**Crystals of space group I-4m2 that contain nitrogen and their calculated volume per atom and formation energy**

For 9 crystals of space group I-4m2 that contain nitrogen, the volume per atom and formation energy were calculated with PBEsol, using Quantum ESPRESSO, and the results are collected in the table.

```
crystal,volume per atom (Å³),formation energy (eV/atom)
Ti2Al3N3O4,10.7,-1.47
Ga3AsN2,14.6,-0.24
In3As2N,23.2,0.02
Ta2Nb2CN2,11.8,-0.97
NbWCN,10.4,-0.41
Mg2TaBiN4,12.0,-0.51
Sc2AlInN4,10.9,-1.22
AlIn2PN2,16.2,-0.34
Al3Sb2N,20.8,-0.11
```

The volume per atom spans from 10.4 Å³ for NbWCN to 23.2 Å³ for In3As2N. As a rule, where the formation energy is higher, the volume per atom is larger too. Compare NbWCN with Ta2Nb2CN2: although NbWCN has the higher formation energy, -0.41 eV/atom as opposed to -0.97 eV/atom, its volume per atom (10.4 Å³) is smaller than that of Ta2Nb2CN2 (11.8 Å³).

Calculations of this kind do not show whether all of these crystals can be made, and some of them exist only on paper.